# Point defects in crystals that contain carbon: distance to the site's neighbours, change in volume per atom and maximum gap near the Fermi level

Below are distance to the site's neighbours, change in volume per atom and maximum gap near the Fermi level for 8 point defects in crystals that contain carbon. They come from calculations with PBEsol, carried out in VASP 6.6.1.

```
crystal   crystal structure                                                               defect  mean distance to neighbours (Å)  change in volume (%)  max. gap near the Fermi level (eV)
TiSiC2                  R3m                                                              12.5% P                             2.23                 7.233                                0.88
TiC             zinc blende                                                              6.25% N                             2.00                -0.713                                0.27
Si4SnC5                  Cm                                           Ge-doped, cell of 30 atoms                             1.98                 0.946                                1.01
Al4C3                  R-3m  N-doped, −1.5% biaxial strain in the (0001) plane, cell of 28 atoms                             1.91                -0.279                                1.19
Si4GeC5                Imm2                                                              12.5% B                             1.73                -3.436                                1.06
CuCSN                P6_3mc                                           Se-doped, cell of 32 atoms                             1.71                 1.838                                1.08
C                   diamond                                                              1.85% N                             1.59                 0.307                                3.10
CaMgC2O6                R-3                                            B-doped, cell of 40 atoms                             1.36                 0.617                                4.87
```

On the whole, the distance to the site's neighbours falls as the maximum gap near the Fermi level rises: where the maximum gap near the Fermi level is larger, the distance to the site's neighbours is mostly smaller. For TiSiC2 with 12.5% P and TiC with 6.25% N the order is different: TiSiC2 with 12.5% P has the larger maximum gap near the Fermi level (0.88 eV versus 0.27 eV), while its distance to the site's neighbours (2.23 Å) is larger than that of TiC with 6.25% N (2.00 Å). The largest maximum gap near the Fermi level in the table belongs to B-doped CaMgC2O6 (4.87 eV), the smallest to TiC with 6.25% N (0.27 eV).